### Minimum direct gaps for a set of crystals that contain oxygen

We calculate the minimum direct gaps of 16 crystals that contain oxygen. We use PBE+SOC and run the calculations in SIESTA 5.4.2. The table below shows the results. The geometries are those relaxed with PBEsol, not with the method used for the values. Mean atomic mass is a property of the formula. It is not an output of the calculations.

| crystal | structure | minimum direct gap (eV) | mean atomic mass (u) |
|---|---|---|---|
| InCuO2 | R-3m | 0.72 | 53 |
| NaInO2 | R-3m | 0.96 | 42 |
| InAgO2 | R-3m | 1.05 | 64 |
| Bi2SeO2 | I4/mmm | 1.13 | 106 |
| Bi2SO2 | I4/mmm | 1.39 | 96 |
| AlTlO2 | Fd-3m | 1.74 | 66 |
| Na2O | antifluorite | 1.98 | 21 |
| Rb2O | antifluorite | 2.40 | 62 |
| Zn2SiSnO6 | R3 | 2.59 | 37 |
| KAlO2 | Fd-3m | 3.04 | 25 |
| RbAlO2 | Fd-3m | 3.51 | 36 |
| Si2SnO6 | C2 | 3.55 | 30 |
| TiSi2O6 | C2 | 4.32 | 22 |
| Si3GeO8 | C2 | 4.83 | 24 |
| Si2GeO6 | C2 | 4.88 | 25 |
| Zr2SiGeO8 | P3 | 4.89 | 34 |

Zr2SiGeO8 has the largest minimum direct gap in the table, at 4.89 eV. InCuO2 has the smallest, at 0.72 eV. Crystals with a higher mean atomic mass mostly have a smaller minimum direct gap. An exception is Zr2SiGeO8 against Na2O. Its mean atomic mass is higher (34 u against 21 u), yet its minimum direct gap is larger (4.89 eV against 1.98 eV). The 3 crystals that contain germanium have a mean minimum direct gap of 4.87 eV. The others have a mean of 2.18 eV.